**Calculated values of change in volume per atom and distance to the site's neighbours, gallium-doped crystals**

The following 11 gallium-doped crystals were calculated with GFN1-xTB in tblite. The table gives their change in volume per atom and distance to the site's neighbours.

| crystal | crystal structure | defect | change in volume (%) | mean distance to neighbours (Å) |
|---|---|---|---|---|
| SiN2 | Pa-3 | Ga-doped, cell of 24 atoms | 2.66 | 2.056 |
| BP | wurtzite | Ga-doped, cell of 36 atoms | 4.54 | 2.255 |
| BAs | zinc blende | Ga-doped, cell of 32 atoms | 4.63 | 2.295 |
| Si3Ge3Sn2 | P3m1 | Ga-doped, cell of 32 atoms | -0.94 | 2.454 |
| SiGe | P-3m1 | Ga-doped, −1.2% biaxial strain in the (0001) plane, cell of 32 atoms | 0.63 | 2.468 |
| Al3As2P | I-4m2 | Ga-doped, cell of 30 atoms | 0.54 | 2.488 |
| GeSn | wurtzite | Ga-doped, cell of 36 atoms | -0.77 | 2.491 |
| SiGe2 | C2/m | Ga-doped, +0.5% biaxial strain in the (001) plane, cell of 36 atoms | 0.37 | 2.515 |
| Si5Ge3 | P3m1 | Ga-doped, cell of 32 atoms | 0.62 | 2.516 |
| Si3Ge5 | P3m1 | Ga-doped, cell of 72 atoms | 0.22 | 2.531 |
| Sn | diamond | Ga-doped, cell of 32 atoms | -1.29 | 2.640 |

Across the table, Ga-doped Sn is at the top end of the distance to the site's neighbours range with 2.640 Å, and Ga-doped SiN2 is at the bottom end with 2.056 Å. The change in volume per atom mostly decreases as the distance to the site's neighbours increases, with some exceptions. Ga-doped Si5Ge3 is an exception to this: its distance to the site's neighbours is larger than that of Ga-doped Si3Ge3Sn2 (2.516 Å against 2.454 Å), yet its change in volume per atom is larger (0.62 % against -0.94 %).